Computed volume per atom and density of crystals of space group P4/nmm that contain germanium

Below are 11 crystals of space group P4/nmm that contain germanium. Their volume per atom and density come from calculations with MACE-MPA-0, run in MACE 0.3.16. Keep in mind that the mean atomic mass is fixed by the formula. It is not an outcome of the calculations.

| crystal | mean atomic mass (u) | volume per atom (Å³) | density (g/cm³) |
|---|---|---|---|
| Pd2IrRuGe2 | 109 | 15.775 | 11.428 |
| HfNiGe | 103 | 15.792 | 10.859 |
| HfGeSe | 110 | 18.866 | 9.685 |
| HfGeN2 | 70 | 13.446 | 8.618 |
| ZrNiGe2 | 74 | 16.384 | 7.479 |
| BaHfGe | 129 | 34.880 | 6.164 |
| MnAlGe | 52 | 14.703 | 5.818 |
| MgMnGe | 51 | 16.749 | 5.019 |
| ZnGeO2 | 43 | 14.844 | 4.755 |
| BaTiGe | 86 | 32.699 | 4.364 |
| Li2TiGeO5 | 24 | 11.287 | 3.504 |

The volume per atom is largest for BaHfGe (34.880 Å³) and smallest for Li2TiGeO5 (11.287 Å³). Most crystals with a larger volume per atom also have a higher mean atomic mass. This is a tendency, not a strict rule. Not every pair fits. Compare MgMnGe (volume per atom 16.749 Å³, mean atomic mass 51 u) with Pd2IrRuGe2 (volume per atom 15.775 Å³, mean atomic mass 109 u). The volume per atom is larger for MgMnGe, and yet the mean atomic mass is lower.